# Crystals of the CsCl type: volume per atom, elastic constant C44 and Debye temperature

The table below lists the volume per atom, elastic constant C44 and Debye temperature of 9 crystals of the CsCl type, calculated with PBEsol in ABINIT 10.8.3.

\begin{tabular}{lrrr}
\hline
crystal & volume per atom (Å³) & C44 (GPa) & elastic Debye temperature (K) \\
\hline
CsAu & 36.3 & 11 & 104 \\
LiIn & 18.8 & 39 & 252 \\
CaIn & 27.3 & 40 & 246 \\
LuAg & 21.6 & 46 & 219 \\
ZrOs & 17.1 & 96 & 358 \\
AlRh & 13.1 & 119 & 490 \\
AlRu & 13.2 & 137 & 534 \\
AlIr & 13.4 & 140 & 381 \\
AlCo & 11.3 & 153 & 637 \\
\hline
\end{tabular}

- At 36.3 Å³, the volume per atom of CsAu is the largest in the table, while AlCo has the smallest, 11.3 Å³.
- On the whole, the Debye temperature runs against the volume per atom, with a larger volume per atom usually accompanied by a lower Debye temperature.
- This does not hold for CaIn and LuAg. The volume per atom of CaIn is larger (27.3 Å³ against 21.6 Å³), while its Debye temperature is higher (246 K against 219 K).
- For AlCo 11.3 Å³, AlRh 13.1 Å³, AlIr 13.4 Å³, which differ only in one element taken down a group, the volume per atom grows at each step.